### Exercise: comparing defect formation energy and maximum shift of a host atom across hydrogen interstitials in crystals that contain selenium

The following table collects the defect formation energy and maximum shift of a host atom for 6 hydrogen interstitials in crystals that contain selenium. Every entry comes from a calculation with MACE-MPA-0+D3(BJ) in MACE 0.3.16.

| crystal | crystal structure | defect | defect formation energy (eV) | max. shift of a host atom (Å) |
|---|---|---|---|---|
| MgZnSe2 | R-3m | H interstitial, cell of 29 atoms | 0.966 | 0.378 |
| Ga4TeSeS2 | P3m1 | H interstitial, cell of 33 atoms | 0.757 | 0.336 |
| BiSbTe2Se | R3m | H interstitial, cell of 31 atoms | 0.757 | 0.259 |
| Sb2TeSe2 | R-3m | H interstitial, +1% biaxial strain in the (0001) plane, cell of 36 atoms | 0.483 | 0.202 |
| Hf3Se2S4 | P-3m1 | H interstitial, cell of 37 atoms | 0.354 | 0.084 |
| WMoSe4 | P-3m1 | H interstitial, cell of 37 atoms | 0.552 | 0.045 |

Now compare defect formation energy with maximum shift of a host atom. On the whole, the crystals with a higher defect formation energy are also the ones whose maximum shift of a host atom is larger. Compare the H interstitial in WMoSe4 and the H interstitial in Sb2TeSe2. The H interstitial in WMoSe4 has the higher defect formation energy, 0.552 eV against 0.483 eV. But its maximum shift of a host atom, 0.045 Å, is smaller than the 0.202 Å of the H interstitial in Sb2TeSe2.